# Results for crystals that contain silicon: basal-plane phonon-limited resistivity at 300 K and elastic constant C13

The basal-plane phonon-limited resistivity at 300 K and elastic constant C13 of 9 crystals that contain silicon were computed with PBEsol. The unnamed code was used for all runs, and the table shows the results.

| crystal | basal-plane phonon-limited resistivity at 300 K (μΩ cm) | C13 (GPa) |
|---|---|---|
| Ti2SiN (R3m) | 8 | 124.8 |
| VSiGe (I4mm) | 11 | 85.4 |
| Ru3Si2 (P-3m1) | 22 | 166.4 |
| Mo2SiC (P-6m2) | 26 | 188.5 |
| ScIrSi3 (I4mm) | 40 | 113.8 |
| Nb4AlSiN2 (P-6m2) | 43 | 181.4 |
| HfTiSi (P-62m) | 57 | 111.8 |
| HfNbSi2 (P4/mmm) | 63 | 40.6 |
| HfMo2SiC4 (P3m1) | 140 | 150.6 |

At the top of the range in elastic constant C13 is Mo2SiC, with 188.5 GPa. At the bottom is HfNbSi2, with 40.6 GPa. Across these crystals, the basal-plane phonon-limited resistivity at 300 K says little about the elastic constant C13.